# Table of effective electron mass, formation energy and mean nearest-neighbour distance for crystals of four elements

Here the calculated effective electron mass, formation energy and mean nearest-neighbour distance are shown for 13 crystals of four elements. The values come from r2SCAN calculations carried out in VASP 6.6.1.

```
crystal             electron mass (mₑ)  formation energy (eV/atom)  mean nearest-neighbour distance (Å)
Li5PS4Cl2 (Amm2)                  1.18                      −1.421                               2.2190
CaSn2PbO6 (Pmm2)                  0.28                      −1.990                               2.1219
HfTi2SiO8 (Immm)                  1.24                      −3.306                               1.8720
NaIn3P2Te2 (P-4m2)                0.12                      −0.528                               2.6891
Cd4SiSnO8 (F-43m)                 0.23                      −1.691                               1.9439
LuAl4In3O12 (R3)                  0.34                      −2.818                               1.9334
Ga4InSb4P (I-4)                   0.03                      −0.254                               2.5430
YGaInN3 (Imm2)                    0.12                      −0.643                               2.2120
GaIn3Cd2S8 (C2)                   0.23                      −0.759                               2.3971
Sc2GaInO6 (R-3)                   0.46                      −2.816                               2.0362
LuY2ScO6 (I-42m)                  0.89                      −3.208                               2.1965
MgZn3Cd2O6 (Cm)                   0.18                      −1.696                               2.0087
NaHf2AlO6 (P4/mmm)                0.32                      −2.658                               2.1444
```

The formation energy ranges from −3.306 eV/atom for HfTi2SiO8 to −0.254 eV/atom for Ga4InSb4P. Across most of the table, the crystals with a larger effective electron mass are the ones with a lower formation energy. One exception is Li5PS4Cl2 compared with NaHf2AlO6: its effective electron mass is larger, 1.18 mₑ against 0.32 mₑ, but its formation energy of −1.421 eV/atom is higher than the −2.658 eV/atom of NaHf2AlO6. Taken together, the 8 crystals in the table that contain oxygen have a mean formation energy of −2.523 eV/atom. For the other crystals, the mean is −0.721 eV/atom. These results do not tell whether every crystal listed can actually be made. Some are known only from calculations.